Isotopically pure lattice thermal conductivity at 300 K and band gap across crystals of space group Pmm2

Unnamed-code calculations with r2SCAN give the isotopically pure lattice thermal conductivity at 300 K and band gap of the 6 crystals of space group Pmm2 listed here.

| crystal | lattice thermal conductivity at 300 K, single isotopes (W/(m K)) | band gap (eV) |
|---|---|---|
| CaTi2PbO6 | 4 | 2.8 |
| BaTi2PbO6 | 4 | 2.5 |
| Zn3CdTe4 | 8 | 1.5 |
| BeCdTeSe | 9 | 1.5 |
| MgZn5Se6 | 13 | 2.0 |
| Ga6Sb5P | 18 | 0.3 |

Extremes of band gap: CaTi2PbO6 at 2.8 eV and Ga6Sb5P at 0.3 eV. Where the band gap is larger, the isotopically pure lattice thermal conductivity at 300 K is usually lower. An exception is MgZn5Se6: its band gap is larger than that of Zn3CdTe4 (2.0 eV against 1.5 eV), yet its isotopically pure lattice thermal conductivity at 300 K is higher (13 W/(m K) against 8 W/(m K)).